For 13 crystals of four elements, effective hole mass and band gap were computed with r2SCAN, using the unnamed plane-wave code, and are collected below. Relaxation of the structures was done separately, with r2SCAN+rVV10, ahead of these runs.

| crystal | structure | hole mass (mₑ) | band gap (eV) |
|---|---|---|---|
| Bi4Sb2Te8S | C2/m | 0.162 | 0.44 |
| ZnCdSn2O4 | P4mm | 0.582 | 1.17 |
| Ga2GeSb2S7 | P3m1 | 0.628 | 0.52 |
| MgZnSn2O4 | P4mm | 0.652 | 1.60 |
| PtSn2Se3S3 | Cm | 0.665 | 1.17 |
| WMo3Te6Se2 | P3m1 | 0.679 | 0.37 |
| MgGe3Sn2O6 | Pmm2 | 0.779 | 1.01 |
| MgGe4SnO6 | Pmm2 | 0.811 | 0.64 |
| MgGeSn4O6 | Pmm2 | 0.890 | 0.34 |
| CaZnSn2O4 | P4mm | 0.938 | 1.69 |
| Ge4TeSe2S | Cm | 0.966 | 1.01 |
| ScPbPI2 | P-6m2 | 1.088 | 1.05 |
| CoMoTeO6 | P2_12_12 | 5.872 | 1.58 |

At the top of the range sits CoMoTeO6, with an effective hole mass of 5.872 mₑ. Bi4Sb2Te8S is at the bottom with 0.162 mₑ. No clear relation between effective hole mass and band gap shows up in this table. Whether every crystal listed here can actually be made is not settled by calculations like these, and some are known only on paper.